# Crystals of three elements, effective hole mass and formation energy

For 6 crystals of three elements, the table gives the effective hole mass and formation energy as calculated with rVV10 in Quantum ESPRESSO 7.5.

```
crystal  structure  hole mass (mₑ)  formation energy (eV/atom)
SiGeP2        P3m1            0.44                     -0.0603
HgPbS2        P3m1            0.67                     -0.2892
B6PN5          R32            0.47                     -0.8608
Hf3SnS8      P-3m1            0.74                     -1.4145
Hf3TiS8      P-3m1            0.77                     -1.6372
ZrHf3S8      P-3m1            0.71                     -1.7175
```

Crystals with a higher formation energy mostly have a smaller effective hole mass. Compare HgPbS2 with B6PN5: the formation energy is -0.2892 eV/atom and -0.8608 eV/atom, so HgPbS2 has the higher formation energy. The effective hole mass of HgPbS2 (0.67 mₑ) is nevertheless larger than that of B6PN5 (0.47 mₑ). The formation energy ranges from -1.7175 eV/atom for ZrHf3S8 to -0.0603 eV/atom for SiGeP2.